# Values of density of states near the Fermi level and Fermi velocity for a set of crystals of space group P4/mmm

For 8 crystals of space group P4/mmm, LDA calculations in FLEUR MaX-R8.1 yield the density of states near the Fermi level and Fermi velocity shown in the table. The structures used here were not relaxed with the same method. They had been relaxed with PBEsol first. Unlike the other columns, the mean atomic mass needs no calculation. The formula gives it.

| crystal | DOS within 0.2 eV of the Fermi level (states/eV per atom) | mean Fermi velocity (×10⁵ m/s) | mean atomic mass (u) |
|---|---|---|---|
| InAu | 0.36 | 11.299 | 155.89 |
| TlSbTe2 | 0.58 | 7.523 | 145.34 |
| SrCuO2 | 0.18 | 6.665 | 45.79 |
| Ta2FeRu | 0.75 | 3.603 | 129.70 |
| Nb2FeRu | 0.91 | 3.228 | 85.68 |
| NbCo2Rh | 0.88 | 3.139 | 78.42 |
| Fe2CoNi | 1.26 | 2.187 | 57.33 |
| V2FeRu | 1.34 | 2.186 | 64.70 |

In this set, InAu has the highest Fermi velocity: 11.299 ×10⁵ m/s. V2FeRu lies at the other end, with 2.186 ×10⁵ m/s. Now compare density of states near the Fermi level and Fermi velocity. Crystals with a higher density of states near the Fermi level mostly have a lower Fermi velocity. This is a tendency, not a strict rule. Not every pair follows the trend. For InAu the density of states near the Fermi level is 0.36 states/eV per atom and the Fermi velocity is 11.299 ×10⁵ m/s. For SrCuO2 they are 0.18 states/eV per atom and 6.665 ×10⁵ m/s. So InAu has the higher density of states near the Fermi level, but its Fermi velocity is higher. Split the table in two. The 4 crystals that contain iron have a mean Fermi velocity of 2.801 ×10⁵ m/s. The others have a mean of 7.156 ×10⁵ m/s.